### Table of Poisson's ratio, longitudinal speed of sound, band gap and density for crystals of space group Imm2

Here are 11 crystals of space group Imm2. The Poisson's ratio, longitudinal speed of sound, band gap and density in each row come from r2SCAN calculations run in the unnamed plane-wave code.

```
crystal         Poisson's ratio  longitudinal speed of sound (km/s)  band gap (eV)  density (g/cm³)
Mg3SeS2                  0.3409                               5.748          3.582              2.5
Ga3AsP2                  0.2296                               5.835          1.748              4.6
Al5AsP3N                 0.2629                               7.796          1.586              2.9
Cd3SeS2                  0.3691                               3.974          1.304              5.0
Ga5AsP3N                 0.2418                               6.097          0.873              4.7
SiGe                     0.2009                               6.566          0.647              3.9
AlIn2Sb3                 0.2713                               3.962          0.627              5.2
Na2LiLu3Rh3Sb3           0.2882                               4.208          0.428              9.4
In5AsP3N                 0.2994                               4.789          0.200              5.3
LiIn2BiSeS               0.3044                               3.228          0.000              5.4
CuSi2P3                  0.2494                               7.596          0.000              3.3
```

The Poisson's ratio ranges from 0.2009 for SiGe up to 0.3691 for Cd3SeS2. Crystals with a higher longitudinal speed of sound mostly have a lower Poisson's ratio. Compare Mg3SeS2 and AlIn2Sb3. The longitudinal speed of sound of Mg3SeS2 is higher, 5.748 km/s against 3.962 km/s, but its Poisson's ratio is higher: 0.3409 against 0.2713.